**Crystals that contain oxygen, band gaps**

Here are 16 crystals that contain oxygen. Their band gaps were calculated with HSE06+D3(BJ) in VASP 6.6.1. The crystal structures used here were relaxed with PBEsol first. The mean atomic mass column is taken from the formula, not calculated.

| crystal | band gap (eV) | mean atomic mass (u) |
|---|---|---|
| BeSO4 (I-4) | 9.0 | 17.51 |
| GeO2 (P3_221) | 5.3 | 34.88 |
| GaInO3 (R-3) | 3.5 | 46.51 |
| MgZnO2 (R-3m) | 4.1 | 30.42 |
| Si3GeO8 (P3) | 6.6 | 23.74 |
| SiO2 (P6_3/mmc) | 7.1 | 20.03 |
| AlInCu2O4 (P2/m) | 2.5 | 41.61 |
| La2AlGaO6 (P4/mmm) | 4.8 | 47.05 |
| SiO2 (C222_1) | 7.4 | 20.03 |
| SiGeO4 (Cmmm) | 5.1 | 27.45 |
| LaAlO3 (cubic perovskite) | 4.9 | 42.78 |
| SiGeO4 (C2/m) | 5.0 | 27.45 |
| MgZnAl4O8 (F-43m) | 6.3 | 23.26 |
| BAsO4 (I-4) | 6.4 | 24.95 |
| CuO (P4_2/mmc) | 0.0 | 39.77 |
| LaCuSO (P4/nmm) | 2.9 | 62.63 |

- The band gap ranges from 0.0 eV for CuO to 9.0 eV for BeSO4.
- Where the mean atomic mass is higher, the band gap is mostly smaller.
- La2AlGaO6 and CuO go against this: La2AlGaO6 has the higher mean atomic mass (47.05 u vs 39.77 u), yet its band gap is larger (4.8 eV vs 0.0 eV).
- Mean band gap: 1.8 eV for the 3 crystals that contain copper, 5.8 eV for the others.